### Crystals of space group P3m1 that contain sulfur: calculated minimum direct gaps

For 12 crystals of space group P3m1 that contain sulfur, the minimum direct gaps were calculated with HSE06@PBE in GPAW 26.7.0 and are given in the table. The geometries used here come from an earlier relaxation with PBE. The mean atomic mass is fixed by the formula of each crystal.

| crystal | minimum direct gap (eV) | mean atomic mass (u) |
|---|---|---|
| Ga2CS | 1.89 | 45.88 |
| HgPbS2 | 1.61 | 117.98 |
| Zn2BeHgS4 | 2.00 | 58.58 |
| CdS | 1.92 | 72.23 |
| Mg3Zn2CdS6 | 2.87 | 42.37 |
| SnPb2Se2S | 0.41 | 120.52 |
| Zn3Pb5SeS7 | 1.83 | 95.97 |
| CsLiSO | 2.11 | 46.98 |
| Mg2Zn4Se5S | 2.45 | 61.42 |
| Zn6SeS5 | 2.52 | 52.63 |
| Zn6Te2SeS3 | 0.94 | 68.55 |
| Zn3Cd2Hg3S8 | 1.16 | 79.95 |

Among these crystals, the minimum direct gap is largest for Mg3Zn2CdS6 (2.87 eV) and smallest for SnPb2Se2S (0.41 eV). Most crystals with a higher mean atomic mass show a smaller minimum direct gap. Mg2Zn4Se5S and Ga2CS are one exception to this tendency: Mg2Zn4Se5S has the higher mean atomic mass (61.42 u against 45.88 u), yet its minimum direct gap is larger (2.45 eV against 1.89 eV). The mean minimum direct gap is 1.28 eV for the 3 crystals that contain lead and 1.98 eV for the others.